Each of the 6 films that contain niobium below was calculated with PW91 in SIESTA 5.4.2, and the table gives the resulting work function and density of states near the Fermi level. Before these calculations, the structures had been relaxed with PBE.

```
crystal        crystal structure    film  work function (eV)  DOS within 0.2 eV of the Fermi level (states/eV per atom)
NbIr3(111)            Cu3Au type   9.1 Å               4.751                                                        0.8
Ta2NbRu3(110)             P4/mmm   4.3 Å               4.095                                                        1.1
TiNbN2(11-20)              P-6m2   5.9 Å               3.381                                                        0.6
TiNbSi2(100)                Immm   3.6 Å               3.308                                                        1.1
Hf5NbC6(010)                C2/m   4.9 Å               3.103                                                        0.5
Ti4NbN5(001)                Immm  22.8 Å               2.793                                                        0.4
```

As a tendency, the crystals with the higher densities of states near the Fermi level are also those with the larger work functions, with some exceptions. TiNbSi2(100) and NbIr3(111) go the other way. Although the density of states near the Fermi level of TiNbSi2(100) is higher (1.1 states/eV per atom versus 0.8 states/eV per atom), its work function of 3.308 eV is smaller than the 4.751 eV found for NbIr3(111).